Computed ionisation energy, electron affinity and mean nearest-neighbour distance across sheets that contain oxygen

The table lists ionisation energy, electron affinity and mean nearest-neighbour distance for 8 sheets that contain oxygen. All values were obtained from r2SCAN+D3(BJ) calculations in VASP 6.6.1.

| crystal | form | ionisation energy (eV) | electron affinity (eV) | mean nearest-neighbour distance (Å) |
|---|---|---|---|---|
| As2O3 | 2 layers | 6.22 | 2.0 | 1.782 |
| Ge2CO2 | 3 layers | 7.75 | 5.7 | 1.830 |
| SnO | 4 layers | 4.26 | 3.9 | 2.214 |
| NbI2O | 2 layers | 5.50 | 4.4 | 2.333 |
| PbO | 3 layers | 4.93 | 2.3 | 2.230 |
| SbPO4 | 2 layers | 6.69 | 2.1 | 1.609 |
| AsPO4 | 2 layers | 9.14 | 4.4 | 1.575 |
| AlClO | 3 layers | 8.22 | 1.4 | 2.001 |

The largest mean nearest-neighbour distance in the table belongs to NbI2O (2.333 Å), the smallest to AsPO4 (1.575 Å). The data show a tendency for mean nearest-neighbour distance to be smaller where ionisation energy is higher. Compared with SnO, NbI2O has a higher ionisation energy (5.50 eV versus 4.26 eV) and yet a larger mean nearest-neighbour distance (2.333 Å versus 2.214 Å).